The table lists the volume per atom and elastic constant C13 of 9 crystals of space group P4/nmm that contain selenium. All values were calculated with PET-OMAD-S in UPET.

```
crystal  volume per atom (Å³)  C13 (GPa)
WSe3                    32.35      11.54
CsLiSe                  27.92      13.70
RbLiSe                  25.78      14.60
KLiSe                   23.77      16.54
NaLiSe                  19.73      19.92
ZrSiSe                  17.95      71.71
HfSiSe                  17.61      77.95
CuAgSe                  16.82      73.85
TiSiSe                  15.72      74.81
```

- WSe3 has the largest volume per atom in the table, at 32.35 Å³. TiSiSe has the smallest, at 15.72 Å³.
- A larger volume per atom usually goes with a lower elastic constant C13 here. This is a tendency, not a strict rule.
- HfSiSe has a larger volume per atom than CuAgSe, at 17.61 Å³ against 16.82 Å³. Yet its elastic constant C13 is higher, at 77.95 GPa against 73.85 GPa.
- In the series TiSiSe 15.72 Å³, ZrSiSe 17.95 Å³, HfSiSe 17.61 Å³, one element moves down its group of the periodic table. The volume per atom does not change in one direction throughout.
- The mean volume per atom is 17.09 Å³ for the 3 crystals that contain silicon. It is 24.39 Å³ for the remaining ones.